### Elemental crystals compared by density and volume per atom

For 9 elemental crystals, the density and volume per atom below were calculated with r2SCAN0 in the unnamed plane-wave code.

\begin{tabular}{lrrr}
\hline
crystal & structure & density (g/cm³) & volume per atom (Å³) \\
\hline
Al & fcc & 2.8 & 15.9 \\
Li & fcc & 0.5 & 21.4 \\
Se & P3\_121 & 4.8 & 27.3 \\
Pb & fcc & 11.3 & 30.3 \\
Br & Cmce & 3.9 & 34.0 \\
Na & hcp & 1.0 & 37.8 \\
Na & bcc & 1.0 & 39.3 \\
Cs & bcc & 1.8 & 122.5 \\
Cs & fcc & 1.8 & 123.1 \\
\hline
\end{tabular}

Sorting by density does not sort the crystals by volume per atom in any clear way. Density is the mean atomic mass divided by the volume per atom. With the mass in u and the volume in Å³, multiplying by 1.6605 gives g/cm³. The volume per atom ranges from 15.9 Å³ for Al to 123.1 Å³ for Cs (fcc).